Below are calculated values of effective hole mass and elastic constant C11 for 9 crystals of four elements. The calculations used PBE in the unnamed code.

| crystal | hole mass (mₑ) | C11 (GPa) |
|---|---|---|
| LaSc2AlO6 (R3) | 2.194 | 271.9 |
| LuSc2AlO6 (R3) | 1.966 | 312.9 |
| LaSc2GaO6 (R3) | 1.833 | 270.8 |
| Hf2SiGeO8 (I-4) | 1.499 | 403.8 |
| CaTiSO2 (P3m1) | 0.802 | 155.6 |
| ScAl3In2N6 (P3m1) | 0.508 | 252.4 |
| Cd2AgCCl (P4/mmm) | 0.422 | 101.4 |
| ZnCd2Se2S (I-4m2) | 0.206 | 81.8 |
| GaAuGeSe4 (I-4) | 0.192 | 47.5 |

The elastic constant C11 and the effective hole mass tend to rise together. Some crystals do not follow this. Hf2SiGeO8 and LaSc2AlO6 do not fit the tendency. The elastic constant C11 is 403.8 GPa for Hf2SiGeO8 and 271.9 GPa for LaSc2AlO6. The effective hole mass is 1.499 mₑ for Hf2SiGeO8 and 2.194 mₑ for LaSc2AlO6, so the effective hole mass of Hf2SiGeO8 is smaller. The elastic constant C11 is highest for Hf2SiGeO8, with 403.8 GPa. It is lowest for GaAuGeSe4, with 47.5 GPa. The mean elastic constant C11 is 283.0 GPa for the 5 crystals that contain oxygen. It is 120.8 GPa for the remaining ones.